Calculations with HSE06@PBE in GPAW 26.7.0 provide the electron affinity and band gap of the 10 films with (110) faces gathered in the table below. The geometries on which these values rest were obtained earlier by relaxation with LDA.

\begin{tabular}{lrrrr}
\hline
crystal & crystal structure & film & electron affinity (eV) & band gap (eV) \\
\hline
CdO(110) & – & 14 Å, Cd at the surface & 5.8 & 1.0 \\
Si6SbN5O3(110) & – & 14 Å, Sb at the surface & 4.1 & 1.2 \\
GaSb(110) & – & 9 Å, Sb at the surface & 3.7 & 1.0 \\
CdTe(110) & zinc blende & 9.1 Å & 3.4 & 2.2 \\
GaPO4(110) & C222\_1 & 4.8 Å & 3.2 & 6.4 \\
Ta2O5(110) & Cmmm & 7.3 Å & 3.1 & 4.7 \\
ZnTe(110) & zinc blende & 12.7 Å & 3.0 & 2.6 \\
MgO(110) & zinc blende & 11.2 Å & 2.3 & 4.6 \\
ZrO2(110) & I4\_1/amd & 7.0 Å & 1.8 & 5.3 \\
SrF2(110) & fluorite & 6.0 Å & 0.8 & 7.2 \\
\hline
\end{tabular}

The largest electron affinity in the table belongs to CdO(110) and the smallest to SrF2(110), the two values being 5.8 eV and 0.8 eV. The electron affinity and the band gap tend to run in opposite directions: where the electron affinity is larger, the band gap is mostly smaller. Compare GaPO4(110) and MgO(110). Although the electron affinity of GaPO4(110) is larger (3.2 eV against 2.3 eV), its band gap (6.4 eV) is larger than the 4.6 eV of MgO(110).